None of the values in this table are measured. The mean nearest-neighbour distance, density of states near the Fermi level, maximum zone-centre phonon frequency without LO shift and minimum optical phonon frequency of these 9 crystals of two elements come from LDA calculations carried out in SIESTA 5.4.2.

```
crystal,structure,mean nearest-neighbour distance (Å),DOS within 0.2 eV of the Fermi level (states/eV per atom),"max. phonon at Γ, no LO shift (cm⁻¹)",min. optical phonon at Γ (cm⁻¹)
GaIn3,Cmmm,3.0182,0.4,127,21
AgAu2,Immm,2.8401,0.2,159,75
ZnAu2,cubic Laves,2.8132,0.3,303,-75
In3Ir2,P-3m1,2.6993,0.6,214,97
RuMo,WC type,2.6982,0.9,173,147
Mg2Pd,antifluorite,2.6799,0.3,272,195
NiAs2,fluorite,2.4988,0.3,177,172
IrP4,Immm,2.3510,0.3,333,119
In2O,Pn-3m,2.1716,0.5,336,-94
```

In this table there is no clear relation between mean nearest-neighbour distance and density of states near the Fermi level. Take In3Ir2 and Mg2Pd. Their mean nearest-neighbour distances are close, 2.6993 Å and 2.6799 Å, while their densities of states near the Fermi level are clearly apart, 0.6 states/eV per atom and 0.3 states/eV per atom. A word on the signs in the phonon table: by convention, imaginary frequencies are listed as negative numbers, and any such mode means that the structure is not stable in this form.